## Crystals that contain nickel: mean nearest-neighbour distance and density

For 10 crystals that contain nickel, the mean nearest-neighbour distance and density were calculated with PBEsol in Quantum ESPRESSO and are given in the table. Mean atomic masses are taken from the chemical formula and are not results of the calculations.

```
crystal	mean nearest-neighbour distance (Å)	mean atomic mass (u)	density (g/cm³)
Ta2Ni (I4/mcm)	2.542	140.20	15.320
Fe5Co6NiPt2 (P4mm)	2.423	77.26	11.154
In4Ni7Au (P-6m2)	2.517	88.93	10.396
NiPd2PtSiGe3 (Pm)	2.413	89.07	9.894
NiCu5 (P4/mmm)	2.488	62.74	9.389
In4NiCu7 (P-3m1)	2.605	80.23	9.371
NiPdP (P-62m)	2.320	65.36	8.856
Ni6BAs2 (P-62m)	2.217	56.98	8.814
Ni3Se4 (C2/m)	2.388	70.28	7.313
CaNi2O4 (I4_1/a)	1.890	31.64	4.949
```

Among the crystals listed, the density is highest for Ta2Ni at 15.320 g/cm³ and lowest for CaNi2O4 at 4.949 g/cm³. The mean atomic mass mostly increases along with the density.

An exception is Fe5Co6NiPt2: its density is higher than that of NiPd2PtSiGe3 (11.154 g/cm³ against 9.894 g/cm³), yet its mean atomic mass is lower (77.26 u against 89.07 u). A volume per atom of 14.949 Å³ is found for NiPd2PtSiGe3, compared with 11.503 Å³ for Fe5Co6NiPt2. This difference outweighs the higher mean atomic mass of NiPd2PtSiGe3, and so NiPd2PtSiGe3 is the less dense of the two. In addition, NiCu5 deviates from the tendency when compared with Ni3Se4. Its density is higher (9.389 g/cm³ compared with 7.313 g/cm³), whereas its mean atomic mass is lower than that of Ni3Se4 (62.74 u compared with 70.28 u). Although the atoms of Ni3Se4 are heavier on average than those of NiCu5, its density is lower. The atoms of Ni3Se4 take up more room: 15.958 Å³ per atom, against 11.096 Å³.